Here are 8 point defects in crystals that contain tungsten. For each I give the defect formation energy, maximum shift of a host atom and outward shift of the neighbours as I calculated them at the PET-OMat-S level with UPET 0.3.1.

| crystal | crystal structure | defect | defect formation energy (eV) | max. shift of a host atom (Å) | mean outward shift of neighbours (Å) |
|---|---|---|---|---|---|
| Ta3W4 | R3 | W-on-Ta antisite, cell of 35 atoms | −0.274 | 0.03 | 0.0 |
| TiAl6W | C2/m | Ti-on-Al antisite (next to 8 Al, 1 Ti and 3 W), cell of 24 atoms | 0.535 | 0.06 | 0.0 |
| Nb2Co9W | R3m | Co vacancy (site 3 of 3), cell of 35 atoms | 1.898 | 0.10 | 0.0 |
| Ta2NbAl12W | Pmmm | Al vacancy (site 6 of 6), cell of 31 atoms | 1.933 | 0.10 | 0.0 |
| W2MoSi6 | Fmmm | Si vacancy (next to 1 Mo, 5 Si and 4 W), cell of 26 atoms | 2.289 | 0.10 | 0.0 |
| WMo2C3 | P-6m2 | C vacancy (next to 6 Mo), cell of 23 atoms | 2.372 | 0.03 | 0.0 |
| WPCl | – | W-on-P antisite, sheet, cell of 36 atoms | 2.689 | 0.21 | 0.0 |
| WMo2Si6 | C222 | Mo vacancy, cell of 35 atoms | 2.880 | 0.11 | −0.1 |

I see a general trend: a higher defect formation energy usually comes with a larger maximum shift of a host atom. One case that goes against this is the C vacancy in WMo2C3 and the Co vacancy in Nb2Co9W: the C vacancy in WMo2C3 has the higher defect formation energy of the two (2.372 eV against 1.898 eV), yet its maximum shift of a host atom of 0.03 Å is smaller than the 0.10 Å of the Co vacancy in Nb2Co9W. All defects here are neutral. I computed their energies with atoms exchanged with the pure elements.